For this exercise we computed the formation energy and degree of spin polarisation near the Fermi level of 14 crystals that contain erbium with PBEsol, using VASP 6.6.1, and collected the results in the following table. Only the mean atomic mass stands apart here, as it is obtained from the formula and not from the calculations.

| crystal | structure | formation energy (eV/atom) | mean atomic mass (u) | degree of spin polarisation (%) |
|---|---|---|---|---|
| ErHgSn | half-Heusler | −0.555 | 162.19 | 89.5 |
| ErYCdHg | F-43m | −0.531 | 142.29 | 66.1 |
| ErAg4Re | F-43m | 0.427 | 130.83 | 71.0 |
| ErYGaCd | F-43m | −0.518 | 109.57 | 63.5 |
| ErV | WC type | 0.629 | 109.10 | 60.3 |
| ErYZnCd | F-43m | −0.374 | 108.49 | 57.6 |
| Cs3ErBr6 | Fm-3m | −1.888 | 104.54 | 100.0 |
| ErNi4Au | F-43m | −0.332 | 99.83 | 62.2 |
| ErYCu2 | Heusler | −0.242 | 95.81 | 61.6 |
| ErCoAgB2 | I-4m2 | −0.068 | 71.14 | 65.2 |
| ErCoCuB2 | I-4m2 | −0.269 | 62.27 | 64.1 |
| ErSbO4 | I-4m2 | −2.282 | 58.84 | 100.0 |
| ErVO3 | cubic perovskite | −2.905 | 53.24 | 79.0 |
| ErVO4 | I-4m2 | −2.666 | 47.03 | 96.6 |

If you plot the formation energy against the degree of spin polarisation near the Fermi level, most points follow a falling trend, so a higher degree of spin polarisation near the Fermi level usually means a lower formation energy. Contrary to this tendency, ErAg4Re has a higher degree of spin polarisation near the Fermi level than ErYZnCd (71.0 % against 57.6 %), while its formation energy is higher (0.427 eV/atom against −0.374 eV/atom). Of all the crystals here, ErV has the highest formation energy (0.629 eV/atom), while ErVO3 has the lowest (−2.905 eV/atom).